For 10 crystals of space group P-43m, the band gaps are given in the following table. The values were obtained from calculations with LDA in PySCF. The structures were not relaxed in these calculations. They had already been relaxed with PBEsol. It should be kept in mind that the mean atomic mass follows from the formula and is not a result of the calculations.

\begin{tabular}{lrr}
\hline
crystal & band gap (eV) & mean atomic mass (u) \\
\hline
TaCu3Se4 & 1.65 & 85.93 \\
VCu3Se4 & 0.81 & 69.68 \\
Al4SbP3 & 0.45 & 40.33 \\
Al4As3N & 0.00 & 43.34 \\
AlB3N4 & 3.52 & 14.43 \\
TaCu3Te4 & 1.13 & 110.25 \\
SiGe3C4 & 1.88 & 36.75 \\
AlIn3N4 & 0.53 & 53.43 \\
Y3AlN4 & 0.63 & 43.72 \\
Zn3CdSe4 & 0.84 & 78.05 \\
\hline
\end{tabular}

The smallest band gap in this set, 0.00 eV, belongs to Al4As3N, and the largest band gap, 3.52 eV, belongs to AlB3N4. If the mean atomic mass and the band gap of the crystals are compared, no clear pattern is found.